For each of 17 elemental crystals, we calculated the Fermi velocity and density with r2SCAN+SOC, using the unnamed code, and the results are collected in the table below.

\begin{tabular}{lrrr}
\hline
crystal & structure & mean Fermi velocity (×10⁵ m/s) & density (g/cm³) \\
\hline
Ti & Fddd & 2.390 & 4.62 \\
Pd & fcc & 2.881 & 11.82 \\
Ti & bcc & 2.999 & 4.63 \\
V & Fddd & 4.052 & 6.30 \\
Pt & fcc & 4.091 & 21.17 \\
Pa & I4/mmm & 4.767 & 15.55 \\
Mo & Fddd & 5.145 & 10.01 \\
Nb & Fddd & 5.805 & 8.40 \\
Nb & bcc & 5.825 & 8.57 \\
Na & I4/mmm & 11.156 & 1.01 \\
Cu & fcc & 11.398 & 9.22 \\
Bi & bcc & 11.506 & 10.84 \\
Sb & bcc & 14.343 & 7.51 \\
Cd & hcp & 14.943 & 8.50 \\
Zn & hcp & 15.089 & 7.56 \\
Al & fcc & 15.228 & 2.83 \\
Sn & I4/mmm & 15.940 & 7.24 \\
\hline
\end{tabular}

Sn stands out with the highest Fermi velocity in the table (15.940 ×10⁵ m/s), while the lowest Fermi velocity belongs to Ti (Fddd) (2.390 ×10⁵ m/s). We looked for a connection between Fermi velocity and density in these data but found none that is clear. A similar Fermi velocity does not guarantee a similar density. V has 4.052 ×10⁵ m/s and Pt has 4.091 ×10⁵ m/s, yet their density values are 6.30 g/cm³ and 21.17 g/cm³.